# Table of band gap and maximum atomic spin moment for crystals of space group R-3m that contain oxygen

Below are 13 crystals of space group R-3m that contain oxygen. Their band gap and maximum atomic spin moment were computed at the PBEsol level with VASP 6.6.1. All crystal structures had been optimized with PBE before the calculations. The mean atomic masses require no calculation. They are taken from the formulas. We note that PBEsol usually underestimates band gaps compared with measurement.

```
crystal    mean atomic mass (u)  band gap (eV)  max. spin moment of an atom (μB)
CdNiO2                    50.78           0.00                               1.5
CaNiO2                    32.69           1.02                               1.5
LiNiO2                    24.41           0.00                               0.7
Li2FeIrO4                 40.74           0.00                               3.9
MnCu6O8                   37.61           0.00                               2.7
MnNi6O8                   35.67           0.75                               2.7
CrAgO2                    47.97           0.28                               2.9
NaCrO2                    26.75           0.00                               2.9
CrAuO2                    70.24           0.48                               2.9
ZnNiO2                    39.02           0.40                               1.5
MgNiO2                    28.75           0.95                               1.5
FeO                       35.92           0.00                               3.4
MnO                       35.47           0.78                               4.3
```

Compare MnNi6O8 and FeO. Their mean atomic masses are nearly equal, 35.67 u and 35.92 u. Their band gaps differ clearly, 0.75 eV against 0.00 eV. Plotting the band gap against the mean atomic mass would give a scattered picture. In this table the two show no clear connection.